We calculated minimum direct gap and lattice parameter a for 9 crystals of space group P-4m2 that contain phosphorus with AM05, using SIESTA. The table gives the results. The mean atomic mass is not a calculated result but follows from the formula.

```
crystal,minimum direct gap (eV),mean atomic mass (u),a (Å)
In4AsP3,0.38,78.4,4.2270
YGaP2,0.35,55.1,4.0740
Al4AsP3,1.44,34.5,3.9232
Al2SbP,0.62,51.7,4.1293
Ga2SbP,0.17,73.0,4.1145
AlBP2,0.50,24.9,3.4972
Al2GaInP4,1.66,45.3,3.9539
GaBP2,0.70,35.6,3.4905
AlInP2,1.42,50.9,4.0314
```

- Where the mean atomic mass is higher, the lattice parameter a is mostly larger as well.
- One exception is YGaP2 compared with Al2SbP: its mean atomic mass is higher (55.1 u against 51.7 u), but its lattice parameter a is smaller (4.0740 Å against 4.1293 Å).
- The lattice parameter a ranges from 3.4905 Å for GaBP2 to 4.2270 Å for In4AsP3.